I calculated the formation energy, volume per atom and density of 13 crystals that contain nickel with SevenNet-0, using SevenNet, and collect the results in the table below. Unlike the other columns, the mean atomic mass is not a result of the calculations but is fixed by the formula.

| crystal | structure | mean atomic mass (u) | formation energy (eV/atom) | volume per atom (Å³) | density (g/cm³) |
|---|---|---|---|---|---|
| Ni2AgAu | Pmm2 | 105.56 | 0.21 | 14.6 | 12.0 |
| CoNiMo2 | Pmmm | 77.38 | -0.02 | 13.2 | 9.8 |
| MnFeNi3Pd3 | P-4m2 | 75.77 | -0.05 | 13.1 | 9.6 |
| In2Ni3Au | I4mm | 100.45 | -0.06 | 16.3 | 10.2 |
| Al2NiCu | P3m1 | 44.05 | -0.13 | 13.5 | 5.4 |
| Ni2RhIrMo12 | Fm-3 | 97.74 | -0.13 | 15.3 | 10.6 |
| MnZnNiRh | Pmmm | 70.48 | -0.24 | 13.2 | 8.9 |
| Ni3Si5Bi | P3m1 | 58.39 | -0.29 | 15.5 | 6.3 |
| CoNiGe2 | Pmc2_1 | 65.72 | -0.29 | 13.3 | 8.2 |
| Ni8SiGe3 | P-6m2 | 59.63 | -0.34 | 11.6 | 8.5 |
| Ni2PdIrSi4 | Pm | 66.05 | -0.58 | 13.6 | 8.1 |
| CaNi2As2 | I4/mmm | 61.46 | -0.69 | 16.7 | 6.1 |
| HfCoNiSi2 | I-4m2 | 70.46 | -0.79 | 13.5 | 8.7 |

The density ranges from 5.4 g/cm³ for Al2NiCu to 12.0 g/cm³ for Ni2AgAu. The density and the mean atomic mass broadly go together in this table. A higher density usually comes with a higher mean atomic mass. I find a departure from this tendency in Ni8SiGe3 and Ni2PdIrSi4. The density is 8.5 g/cm³ for Ni8SiGe3 and 8.1 g/cm³ for Ni2PdIrSi4, so it is higher for Ni8SiGe3, yet the mean atomic mass of Ni8SiGe3, 59.63 u, is lower than the 66.05 u of Ni2PdIrSi4. The lower density of Ni2PdIrSi4 compared with Ni8SiGe3, despite its heavier atoms, follows from its volume per atom: 13.6 Å³ for Ni2PdIrSi4 against 11.6 Å³ for Ni8SiGe3.

The calculations do not indicate which of these crystals can be synthesized, and some of them are purely hypothetical.